**Calculated density and volume per atom of crystals of space group P6/mmm that contain selenium**

The density and volume per atom of the 11 crystals of space group P6/mmm that contain selenium in the following table are calculated values, obtained with PBE as implemented in VASP. Unlike the other columns, the mean atomic mass is derived from the formula rather than calculated.

| crystal | density (g/cm³) | mean atomic mass (u) | volume per atom (Å³) |
|---|---|---|---|
| MgCd3Se3 | 3.0 | 85.5 | 47.9 |
| Be3Te2Se | 3.0 | 60.2 | 33.3 |
| Zr3SeS2 | 3.8 | 69.5 | 30.7 |
| MgCd3Se4 | 4.8 | 84.7 | 29.5 |
| BeSe3 | 4.8 | 61.5 | 21.3 |
| Mo2Se2S | 5.1 | 76.4 | 24.9 |
| Ag3SnSe | 5.4 | 104.3 | 31.8 |
| Cd2Se3 | 5.6 | 92.3 | 27.4 |
| Si2Bi2Se | 6.3 | 110.6 | 29.2 |
| TiPdSe4 | 6.6 | 78.4 | 19.6 |
| OsSe4 | 7.5 | 101.2 | 22.5 |

The volume per atom and the density tend to move in opposite directions: where the volume per atom is larger, the density is mostly lower. This is not without exceptions. Si2Bi2Se, whose volume per atom of 29.2 Å³ is larger than that of BeSe3 (21.3 Å³), has a density of 6.3 g/cm³, which is higher than the 4.8 g/cm³ of BeSe3. The atoms of Si2Bi2Se are heavier on average than those of BeSe3, 110.6 u compared with 61.5 u, and this is why Si2Bi2Se is the denser crystal although its volume per atom is larger. Density is simply mean atomic mass divided by volume per atom.